VASP was used with PBE to calculate the density, volume per atom and formation energy of the 9 crystals that contain gallium tabulated below. Mean atomic masses are included for reference and are derived from the formulae, not from the calculations.

| crystal | structure | density (g/cm³) | volume per atom (Å³) | mean atomic mass (u) | formation energy (eV/atom) |
|---|---|---|---|---|---|
| MgZn4GaOs2 | R-3m | 10.40 | 14.69 | 92 | 0.20 |
| Ga3Pt2Sn | R3m | 10.15 | 19.57 | 120 | -0.54 |
| LuGaSn | Imma | 8.66 | 23.23 | 121 | -0.32 |
| ZnGaCuSb2 | Pmmm | 6.65 | 22.09 | 88 | 0.18 |
| Y2GaBBi4 | P3m1 | 6.54 | 34.73 | 137 | 0.20 |
| GaIn3Sb3As | Pmm2 | 5.36 | 33.10 | 107 | -0.14 |
| ScGa3O6 | P-3m1 | 5.27 | 11.04 | 35 | -2.22 |
| AlGaIn3Sb5 | Pm | 5.14 | 33.94 | 105 | -0.12 |
| ScAlGaN3 | Cmcm | 5.05 | 10.07 | 31 | -0.94 |

Crystals with a larger volume per atom generally also have a higher mean atomic mass, although the pattern is not without exceptions. The trend does not hold for AlGaIn3Sb5 and Ga3Pt2Sn. Although AlGaIn3Sb5 has the larger volume per atom of the two (33.94 Å³ versus 19.57 Å³), its mean atomic mass of 105 u is lower than that of Ga3Pt2Sn (120 u).

Across the set, volume per atom ranges from 10.07 Å³ for ScAlGaN3 to 34.73 Å³ for Y2GaBBi4. The 3 crystals that contain antimony have a mean volume per atom of 29.71 Å³. For the remaining entries the mean is 18.89 Å³.